### Minimum direct gap and interlayer binding energy in sheets that contain tellurium

Below you find the minimum direct gap and interlayer binding energy of 9 sheets that contain tellurium. None of these values were measured. They were calculated with PBE+D3(BJ) in VASP.

| crystal | form | minimum direct gap (eV) | binding energy of the two layers (J/m²) |
|---|---|---|---|
| GaTe | turned 180°, Te over Te | 1.500 | 0.1882 |
| Ga2TeSe | parallel, Se over Te | 0.877 | 0.1934 |
| BiSbTeSe2 | turned 180°, Se over Se | 0.971 | 0.2153 |
| GaInTeSe | parallel, Te over In | 1.085 | 0.3004 |
| Y2Te2Se | turned 180°, Te over Y | 1.311 | 0.3642 |
| InBiTe2Se | turned 180°, Te over In | 0.553 | 0.4008 |
| Bi2Te2Se | turned 180°, Te over Se | 0.639 | 0.4031 |
| Bi2Te3 | turned 180°, Te over Bi | 0.680 | 0.4154 |
| WTeS | turned 180°, S over a hollow | 0.552 | 0.5301 |

The minimum direct gap and the interlayer binding energy tend to move in opposite directions. Where the minimum direct gap is larger, the interlayer binding energy is usually lower. A few crystals may not follow this. The trend has exceptions, and Y2Te2Se and Ga2TeSe are one example. Y2Te2Se has a larger minimum direct gap than Ga2TeSe (1.311 eV versus 0.877 eV). Still, the interlayer binding energy of Y2Te2Se is higher (0.3642 J/m² versus 0.1934 J/m²).